**Calculated degree of spin polarisation near the Fermi level and density of states near the Fermi level of crystals that contain manganese**

This section reports the degree of spin polarisation near the Fermi level and density of states near the Fermi level of 16 crystals that contain manganese. The values were computed at the PW91 level using GPAW. Before these calculations, all structures were relaxed with PBEsol.

```
crystal            degree of spin polarisation (%)  DOS within 0.2 eV of the Fermi level (states/eV per atom)
Mn2Co3Au3 (P-4m2)                            44.04                                                      0.769
YMnSi (P4/nmm)                               39.81                                                      0.785
MnFePd3Pt3 (Amm2)                             3.26                                                      0.753
CaMn2AsP (I4mm)                              24.96                                                      0.569
MnW (CsCl type)                              49.41                                                      1.498
VMnB2O6 (R-3)                               100.00                                                      0.417
MnSi (P2_13)                                 44.09                                                      0.628
YMnAl (P4/nmm)                               39.86                                                      0.870
Mn2Au3Ir3 (P-4m2)                            42.36                                                      0.847
NbMn2FeO6 (R3)                               78.46                                                      0.409
MnW (Cmmm)                                   37.56                                                      0.867
MnFePdSi (F-43m)                             52.41                                                      0.424
YMnGa (P4/nmm)                               43.75                                                      0.905
Mn2Pt2SnSb (R3m)                             24.50                                                      0.408
La2MnNiS6 (Fm-3m)                            15.48                                                      0.317
NbMn2RuO6 (R3)                               99.87                                                      0.368
```

The density of states near the Fermi level ranges from 0.317 states/eV per atom for La2MnNiS6 to 1.498 states/eV per atom for MnW (CsCl type). No clear trend connects the density of states near the Fermi level with the degree of spin polarisation near the Fermi level here. Calculations of this kind do not show whether all of these crystals can be made. Some of them exist only on paper.